## Minimum optical phonon frequency, maximum zone-centre phonon frequency without LO shift and lattice parameter a of crystals with the Heusler structure

Calculated values of the minimum optical phonon frequency, maximum zone-centre phonon frequency without LO shift and lattice parameter a are reported for 18 crystals with the Heusler structure. UPET was used throughout, with PET-OMat-S as the method.

\begin{tabular}{lrrr}
\hline
crystal & min. optical phonon at Γ (cm⁻¹) & max. phonon at Γ, no LO shift (cm⁻¹) & a (Å) \\
\hline
Li2InCu & 85 & 375 & 6.2937 \\
Li2LaIn & 93 & 310 & 7.1218 \\
Li2MgTl & 128 & 308 & 6.7468 \\
HfV2Si & 105 & 295 & 6.1836 \\
AlNi2Ru & 136 & 281 & 5.8299 \\
MgSc2Tl & 125 & 238 & 7.1521 \\
InFeCo2 & 169 & 231 & 5.9725 \\
MnRh2Ge & 149 & 229 & 6.0717 \\
CdCo2Ge & 154 & 216 & 6.0142 \\
MnNi2Hg & 149 & 207 & 6.0700 \\
FeCo2Pt & 160 & 192 & 5.8639 \\
TmInFe2 & 72 & 187 & 6.5064 \\
LuMnRh2 & 143 & 179 & 6.3883 \\
Ta2HgMo & 102 & 177 & 6.6160 \\
LiGa2Sn & 84 & 176 & 6.9584 \\
Ca2HgSb & 69 & 148 & 7.6721 \\
LaInCu2 & 74 & 145 & 6.8689 \\
TbGaAg2 & 91 & 133 & 6.8450 \\
\hline
\end{tabular}

The highest minimum optical phonon frequency in the table is found for InFeCo2 (169 cm⁻¹), and the lowest for Ca2HgSb (69 cm⁻¹). Crystals with a larger lattice parameter a tend to have a lower minimum optical phonon frequency. This tendency does not hold for MgSc2Tl and TmInFe2. Although MgSc2Tl has the larger lattice parameter a of the two (7.1521 Å against 6.5064 Å), its minimum optical phonon frequency, 125 cm⁻¹, is higher than that of TmInFe2, 72 cm⁻¹. The 3 crystals that contain cobalt have a mean minimum optical phonon frequency of 161 cm⁻¹, compared with 107 cm⁻¹ for the others.